For 6 crystals of the CdI2 type, the mean nearest-neighbour distance and lattice parameter c were calculated with TPSS, using VASP, and the results are collected in the table.

```
crystal  mean nearest-neighbour distance (Å)   c (Å)
BaSi2                                  2.719  5.2937
PdTe2                                  2.721  5.2205
V2C                                    2.023  4.5027
Nb2C                                   2.210  4.9928
Ta2C                                   2.193  4.9503
CaSi2                                  2.609  4.9186
```

The largest lattice parameter c in this set belongs to BaSi2 (5.2937 Å) and the smallest to V2C (4.5027 Å). Crystals with a larger mean nearest-neighbour distance tend to have a larger lattice parameter c as well. Compare PdTe2 with BaSi2: although PdTe2 has the larger mean nearest-neighbour distance, 2.721 Å as opposed to 2.719 Å, its lattice parameter c (5.2205 Å) is smaller than that of BaSi2 (5.2937 Å). For V2C 4.5027 Å, Nb2C 4.9928 Å, Ta2C 4.9503 Å, with a single element moving down its group, the lattice parameter c follows no monotonic course. Averaged over the 3 crystals that contain carbon, the lattice parameter c is 4.8153 Å, and over the remaining ones it is 5.1443 Å.